This entry collects calculated values of the elastic constant C33, volume per atom and elastic constant C44 for 8 crystals that contain sulfur. All calculations were carried out in UPET at the PET-OMat-S+D3(BJ) level.

| crystal | structure | C33 (GPa) | volume per atom (Å³) | C44 (GPa) |
|---|---|---|---|---|
| ScInB2S6 | R-3 | 86.1 | 19.0 | 30.8 |
| Al3GaIn4Se6S2 | P3m1 | 43.4 | 25.8 | 10.4 |
| As2Te2S | R-3m | 61.7 | 24.8 | 13.8 |
| LiGeBS4 | I-4 | 64.0 | 18.5 | 33.9 |
| Li2CdSnS4 | I-42m | 48.6 | 22.0 | 21.0 |
| Ca3Se2S | P-6m2 | 117.5 | 24.6 | 33.4 |
| CdHgTeS | P3m1 | 82.0 | 30.0 | 0.4 |
| Ga2Tl2Se3S | P3m1 | 36.8 | 26.7 | 10.4 |

A tendency can be seen for the elastic constant C44 to be lower in those crystals whose volume per atom is larger. The tendency does not hold for Ca3Se2S and ScInB2S6. With a volume per atom of 24.6 Å³, Ca3Se2S exceeds ScInB2S6 (19.0 Å³) in this respect, but its elastic constant C44 of 33.4 GPa is higher than that of ScInB2S6, which is 30.8 GPa.